Crystals of space group R3m that contain phosphorus: calculated effective electron mass, elastic constant C12 and elastic constant C44

Using VASP 6.6.1, I obtained the effective electron mass, elastic constant C12 and elastic constant C44 of 6 crystals of space group R3m that contain phosphorus at the LDA level. These calculated values are listed in the table. Unlike the other columns, the mean atomic mass is not a result of the calculations but is fixed by the formula.

| crystal | electron mass (mₑ) | C12 (GPa) | C44 (GPa) | mean atomic mass (u) |
|---|---|---|---|---|
| AlIn4As2P3 | 0.04 | 46.5 | 29 | 73 |
| AlGa4As3P2 | 0.08 | 49.4 | 42 | 59 |
| Al2AsP | 0.31 | 53.2 | 39 | 40 |
| AlGa4P5 | 0.38 | 54.5 | 48 | 46 |
| Al2In3AsP4 | 0.09 | 50.2 | 31 | 60 |
| Al5AsP4 | 0.32 | 56.4 | 40 | 33 |

Crystals with a larger effective electron mass tend to have a higher elastic constant C12 as well, although the trend is not strict. An exception is AlGa4P5: its effective electron mass of 0.38 mₑ is larger than that of Al5AsP4 (0.32 mₑ), but its elastic constant C12 is lower, 54.5 GPa compared with 56.4 GPa. I find the largest effective electron mass for AlGa4P5 (0.38 mₑ) and the smallest effective electron mass for AlIn4As2P3 (0.04 mₑ).